For 10 crystals that contain cadmium, r2SCAN calculations in GPAW yield the density, mean nearest-neighbour distance and band gap shown in the table. We take the mean atomic mass from the formula. It is not a calculation result.

```
crystal	structure	density (g/cm³)	mean nearest-neighbour distance (Å)	mean atomic mass (u)	band gap (eV)
ZnCd2Br4F2	I4/mmm	4.02	2.3281	72.0	2.58
ZnCd3Se4	P-43m	5.50	2.5378	89.8	1.17
ZnCd3Se4	Amm2	5.50	2.5521	89.8	1.08
HgCdTe2	P-4m2	6.69	2.8356	142.1	0.35
CdPbSe2	I4/mcm	7.83	2.8385	119.4	0.27
MgCd2O3	P3m1	5.54	2.0866	49.5	0.27
Mg6InCd	P-6m2	3.56	3.1025	46.6	0.00
Zr5CdPb3	P6_3/mcm	9.70	2.9609	132.2	0.00
CdCu2GeTe4	Ama2	5.97	2.6202	102.8	0.00
LiCd2Ge	F-43m	6.52	2.9306	76.1	0.00
```

Crystals with a higher density mostly have a higher mean atomic mass as well. MgCd2O3 and ZnCd3Se4 (P-43m) go the other way. MgCd2O3 has the higher density, 5.54 g/cm³ against 5.50 g/cm³, and still its mean atomic mass is lower, 49.5 u against 89.8 u.

To obtain density, divide the mean atomic mass in u by the volume per atom in Å³, then multiply by 1.6605 to express it in g/cm³. Zr5CdPb3 has the highest density in the table, at 9.70 g/cm³, and Mg6InCd the lowest, at 3.56 g/cm³.